Computed formation energy and volume per atom for crystals of space group C2/m

This table gives calculated formation energy and volume per atom for 17 crystals of space group C2/m. The calculations used SevenNet-0+D3(BJ) and were run in SevenNet. The chemical formula fixes the mean atomic mass, so this quantity requires no calculation. Such calculations leave open whether all the crystals listed can be made, and some exist only as theoretical structures.

```
crystal,mean atomic mass (u),formation energy (eV/atom),volume per atom (Å³)
ScAl5N6,22.0,-1.489,8.74
LaAlSi2O7,30.4,-3.133,11.52
Y2ScAlO6,34.6,-3.509,11.37
MgZnCl4,38.6,-1.647,21.93
HfSiGe2O8,40.0,-2.405,9.80
NbS2Cl2,45.6,-1.173,19.94
YIn2Cu3O6,50.4,-1.564,14.39
Lu2ScAlO6,51.8,-3.532,11.03
ZrHfO4,55.6,-3.459,14.87
Y2Cu3BiO6,56.1,-1.895,15.96
Cd2HgF6,59.9,-1.921,13.82
Ba2LaNbO6,60.2,-3.093,16.36
HfCd2SnO6,61.8,-2.073,12.62
Sn3Se4S2,81.8,-0.454,24.07
Sn2Se3S,84.4,-0.446,24.23
GaTe,98.7,-0.313,29.69
RbAuI3,132.6,-0.944,39.54
```

Values of the formation energy extend from −0.313 eV/atom in the case of GaTe to −3.532 eV/atom in the case of Lu2ScAlO6. In most cases, a crystal with a higher formation energy than another also has the larger volume per atom of the two. Against this tendency, the volume per atom of ScAl5N6 is smaller than that of ZrHfO4, 8.74 Å³ as opposed to 14.87 Å³, even though ScAl5N6 has the higher formation energy of the two (−1.489 eV/atom as opposed to −3.459 eV/atom). The 9 crystals that contain oxygen have a mean formation energy of −2.740 eV/atom, compared with −1.048 eV/atom for the rest.